The table lists the densities of states near the Fermi level of 10 crystals that contain silver, calculated with PBE in VASP. The mean atomic mass in the table was not a calculated result but followed from the formula.

```
crystal	structure	DOS within 0.2 eV of the Fermi level (states/eV per atom)	mean atomic mass (u)
AlCuAg2	P3m1	0.21	77
Ag6TeC	P-6m2	0.27	98
AgAu2Sb	P-6m2	0.32	156
In2CuAg4Pd	Pmm2	0.33	104
Ag2BC2	I4/mmm	0.36	50
La2InAgSb4	P-4m2	0.43	123
AlCoAgSb	Pmn2_1	0.55	79
Cd3CoAgAu3	P4mm	0.56	137
K2CoAgF6	Fm-3m	0.99	36
InAgRe2	P4/mmm	1.13	149
```

The highest density of states near the Fermi level in the table belonged to InAgRe2 (1.13 states/eV per atom), the lowest to AlCuAg2 (0.21 states/eV per atom). No clear relation between the density of states near the Fermi level and the mean atomic mass appeared in this table. The density of states near the Fermi level hardly differed between AlCoAgSb (0.55 states/eV per atom) and Cd3CoAgAu3 (0.56 states/eV per atom), while the mean atomic mass did: 79 u against 137 u.